Crystals of four elements, calculated formation energy and maximum atomic spin moment

In the table, 10 crystals of four elements are given with their formation energy and maximum atomic spin moment, which were obtained from PBE+U calculations in VASP.

| crystal | formation energy (eV/atom) | max. spin moment of an atom (μB) |
|---|---|---|
| MnTl3CoO8 (P2_1/m) | -1.02 | 0.0 |
| NaNiGeO4 (P2_12_12_1) | -1.63 | 2.1 |
| CoPb2As2O8 (C2/m) | -1.66 | 2.7 |
| Cs3CrGe2O7 (C2/c) | -2.10 | 2.9 |
| TiVNi2O6 (R3) | -2.28 | 1.8 |
| Sr3MnRuO7 (I4mm) | -2.51 | 3.5 |
| CsNb2FeO7 (Pmc2_1) | -2.58 | 4.2 |
| K2CrSi3O9 (P1) | -2.82 | 2.1 |
| Li3Cr2TlF12 (P-3) | -2.90 | 2.9 |
| Cs2CaMnF6 (P4/mmm) | -3.38 | 4.7 |

In general, the maximum atomic spin moment is smaller where the formation energy is higher. Cs3CrGe2O7 and K2CrSi3O9 go against this. Although the formation energy of Cs3CrGe2O7 (-2.10 eV/atom) is higher than that of K2CrSi3O9 (-2.82 eV/atom), a larger maximum atomic spin moment is obtained for Cs3CrGe2O7: 2.9 μB against 2.1 μB. The maximum atomic spin moment of Cs2CaMnF6, 4.7 μB, is the largest value in the table. At the other end, 0.0 μB is obtained for MnTl3CoO8.